# Table of net spin moment per atom and work function, films that contain iron

The table below lists the net spin moment per atom and work function of 9 films that contain iron, calculated with LDA in VASP. The geometries were not relaxed in these calculations but taken from an earlier relaxation with PBE.

```
crystal         crystal structure                    film  net moment per atom (μB)  work function (eV)
CrFeTe2(010)                 Imm2                  11.4 Å                      1.59                 4.8
FeCoPd2(110)                 Pmmm                   8.8 Å                      1.38                 5.3
FeB(001)                     Pnma                   6.0 Å                      0.85                 5.1
VFeSb(110)           half-Heusler                   6.1 Å                      0.00                 4.6
Fe2CoPt(010)                 Immm                   8.5 Å                      1.93                 5.4
FeSe(11-20)             NiAs type                   7.7 Å                      1.34                 5.3
SrFe2BiAs(101)                  –  8 Å, Bi at the surface                      0.75                 4.4
AlFe3(110)                  Fm-3m                   8.1 Å                      1.56                 5.0
FeBC(10-10)                P6_3mc                   7.1 Å                      0.77                 4.6
```

Fe2CoPt(010) shows the largest work function, 5.4 eV, whereas SrFe2BiAs(101) shows the smallest, 4.4 eV. In most cases, a crystal with a larger net spin moment per atom also has a larger work function. CrFeTe2(010) and FeSe(11-20) run against this tendency. CrFeTe2(010) has the larger net spin moment per atom of the two (1.59 μB against 1.34 μB), yet its work function is smaller (4.8 eV against 5.3 eV).